## Table: Debye temperature, Poisson's ratio and bulk modulus for crystals of space group P6_3/mmc

We calculate Debye temperature, Poisson's ratio and bulk modulus for 8 crystals of space group P6_3/mmc with PET-OMAD-S, using UPET, and list them below.

\begin{tabular}{lrrr}
\hline
crystal & elastic Debye temperature (K) & Poisson's ratio & bulk modulus (GPa) \\
\hline
Li3Sb & 335 & 0.182 & 29 \\
TaBeSi & 506 & 0.210 & 170 \\
Ti2Al3C4 & 901 & 0.211 & 198 \\
CsNa2 & 97 & 0.272 & 4 \\
LaInGe & 220 & 0.303 & 59 \\
LaRu3SiGe & 375 & 0.309 & 171 \\
ScInO3 & 483 & 0.328 & 159 \\
GaAuO2 & 355 & 0.337 & 167 \\
\hline
\end{tabular}

The highest Debye temperature belongs to Ti2Al3C4 (901 K), the lowest to CsNa2 (97 K). A higher bulk modulus mostly goes with a higher Debye temperature. Exceptions exist, among them LaInGe and Li3Sb. The bulk modulus of LaInGe is higher (59 GPa versus 29 GPa), while its Debye temperature is lower (220 K versus 335 K).